For 12 point defects in crystals that contain platinum, the maximum shift of a host atom and density of states near the Fermi level were computed with VASP using r2SCAN+D3(BJ). The values are collected in the table below.

| crystal | crystal structure | defect | max. shift of a host atom (Å) | DOS within 0.4 eV of the Fermi level (states/eV per atom) |
|---|---|---|---|---|
| Pt2TeSe2S | P3m1 | Pt vacancy (next to 3 S and 3 Te), cell of 23 atoms | 0.216 | 0.37 |
| PtSnSe4 | P-3m1 | Sn-on-Se antisite (next to 3 Pt), cell of 24 atoms | 0.201 | 0.26 |
| PtSnSe3S | P3m1 | Sn vacancy, cell of 23 atoms | 0.160 | 0.52 |
| PtSeS | P3m1 | O interstitial, cell of 37 atoms | 0.295 | 0.11 |
| PtTeSe | P-3m1 | Te interstitial, cell of 25 atoms | 1.637 | 0.32 |
| Pt3Se4S2 | P3m1 | S vacancy (site 1 of 2), cell of 35 atoms | 0.208 | 0.20 |
| Pt3TeSe5 | P3m1 | Pt vacancy (site 2 of 3), cell of 35 atoms | 0.324 | 0.31 |
| Pt5Te2Se8 | P-3m1 | Se vacancy (site 4 of 4), cell of 44 atoms | 0.146 | 0.31 |
| ZrPtSe2S2 | P3m1 | Se-on-Pt antisite, cell of 24 atoms | 0.178 | 0.13 |
| Pt2Se3S | P3m1 | H interstitial, cell of 25 atoms | 0.466 | 0.18 |
| Pt5TeSe8S | P3m1 | Pt vacancy (site 2 of 5), cell of 44 atoms | 0.316 | 0.27 |
| Pt2SnSe6 | P-3m1 | O interstitial, cell of 37 atoms | 0.570 | 0.10 |

Of the crystals listed, the Te interstitial in PtTeSe has the largest maximum shift of a host atom, at 1.637 Å, and the Se vacancy in Pt5Te2Se8 the smallest, at 0.146 Å. Across these crystals, density of states near the Fermi level and maximum shift of a host atom appear to vary independently of one another.